Longitudinal speed of sound, Young's modulus, Debye temperature and formation energy in crystals of space group Cm that contain sulfur

What follows is a table of longitudinal speed of sound, Young's modulus, Debye temperature and formation energy for 14 crystals of space group Cm that contain sulfur, all of it calculated with PET-OMat-S in UPET 0.3.1.

| crystal | longitudinal speed of sound (km/s) | Young's modulus (GPa) | elastic Debye temperature (K) | formation energy (eV/atom) |
|---|---|---|---|---|
| MnCdS2 | 4.40 | 43.26 | 231.03 | −0.6028 |
| Zn3Ga3SbAs2S3 | 4.71 | 84.55 | 313.31 | −0.4814 |
| GaAgHg2SeS3 | 3.46 | 46.57 | 190.64 | −0.3173 |
| Zn4CdTe2Se2S | 3.91 | 58.89 | 234.23 | −0.5964 |
| LiCrSeS | 4.79 | 77.56 | 351.39 | −0.9250 |
| Zn7Hg2Te6S3 | 3.55 | 53.23 | 207.81 | −0.4300 |
| Ag4TeSeS4 | 3.66 | 46.97 | 203.36 | 0.0147 |
| BeCdSeS | 4.65 | 72.79 | 298.24 | −0.7047 |
| ZnCdHg4S6 | 3.49 | 50.40 | 195.42 | −0.3170 |
| Nb5TeSeS2 | 5.18 | 156.42 | 364.79 | −0.7038 |
| ZnCd2Hg3Te3S3 | 3.12 | 40.28 | 166.43 | −0.3052 |
| Zn3HgTe2SeS | 3.55 | 54.04 | 208.96 | −0.4603 |
| MnZnS2 | 5.08 | 62.52 | 307.49 | −0.6835 |
| Zn3HgSe2S2 | 4.01 | 62.87 | 243.36 | −0.5777 |

Of all the crystals in the table, Ag4TeSeS4 has the highest formation energy, 0.0147 eV/atom. The lowest formation energy, −0.9250 eV/atom, belongs to LiCrSeS. As a rule of thumb, the Debye temperature and the formation energy pull in opposite directions here: where the Debye temperature is higher, the formation energy tends to be lower. The tendency does not hold for Zn3Ga3SbAs2S3 compared with MnCdS2. Although the Debye temperature of Zn3Ga3SbAs2S3 is higher (313.31 K against 231.03 K), its formation energy, −0.4814 eV/atom, is higher than the −0.6028 eV/atom of MnCdS2.

Calculations like these cannot tell us whether all of these crystals can actually be made, and some of them exist only on paper.